Results for crystals that contain indium: minimum optical phonon frequency, shear modulus and formation energy

I calculated the minimum optical phonon frequency, shear modulus and formation energy of 11 crystals that contain indium with PBEsol, using the unnamed plane-wave code, and the values are collected below.

```
crystal	structure	min. optical phonon at Γ (cm⁻¹)	shear modulus (GPa)	formation energy (eV/atom)
In2AgAuO4	P-6m2	31.42	32.39	-1.038
Sc4AlInN6	Pm	135.67	138.57	-1.493
Sc3Al2InN6	Cm	137.65	141.55	-1.356
TiIn3O6	R3	107.92	54.50	-1.923
InBPN	R3m	140.06	75.79	-0.212
NbIn2SbO8	Cm	52.71	35.70	-1.843
In2Cd	antifluorite	89.11	6.16	0.058
AlGaIn4N6	P3m1	50.63	63.01	-0.259
Al2In4P3N3	Cm	57.72	42.56	-0.209
In5SbAs3P	R3m	27.11	24.55	-0.146
GaIn3SbAs3	Amm2	27.32	25.63	-0.131
```

In general, where the minimum optical phonon frequency is higher, the shear modulus tends to be higher too. Compared with In2AgAuO4, In2Cd has a higher minimum optical phonon frequency (89.11 cm⁻¹ against 31.42 cm⁻¹) and still a shear modulus that is lower (6.16 GPa against 32.39 GPa).

Of all entries, Sc3Al2InN6 shows the highest shear modulus, at 141.55 GPa, while the lowest shear modulus belongs to In2Cd, at 6.16 GPa. For Sc3Al2InN6 the minimum optical phonon frequency is 137.65 cm⁻¹ and the shear modulus 141.55 GPa. For InBPN the minimum optical phonon frequency is similar at 140.06 cm⁻¹, but the shear modulus is clearly different at 75.79 GPa. The mean shear modulus is 92.30 GPa for the 5 crystals that contain nitrogen and 29.82 GPa for the remaining ones.